**Elemental crystals compared by density and mean nearest-neighbour distance**

Here are 16 elemental crystals, each with its density and mean nearest-neighbour distance. None of these numbers is measured. They come from MEAM calculations that I ran in LAMMPS 22 Jul 2025.

```
crystal	structure	density (g/cm³)	mean nearest-neighbour distance (Å)
Rh	R-3m	12.448	2.683
C	I4/mmm	3.324	1.473
Ti	R-3m	4.511	2.900
Mg	R-3m	1.741	3.193
Pd	Cmcm	11.463	2.637
Ir	R-3m	22.535	2.712
Si	I4/mmm	2.237	2.306
Fe	Fd-3m	7.519	2.492
Co	P6_3/mmc	8.855	2.499
Pb	fcc	11.347	3.500
Cu	I4/mmm	9.038	2.483
Ti	P6/mmm	4.478	2.737
Cu	P6_3/mmc	8.942	2.553
Pt	P6_3/mmc	21.541	2.765
Ni	bcc	8.932	2.420
Y	R-3m	4.434	3.577
```

The largest mean nearest-neighbour distance in the table belongs to Y, at 3.577 Å, and the smallest to C, at 1.473 Å. Knowing the density of a crystal in this table does not help much in guessing its mean nearest-neighbour distance.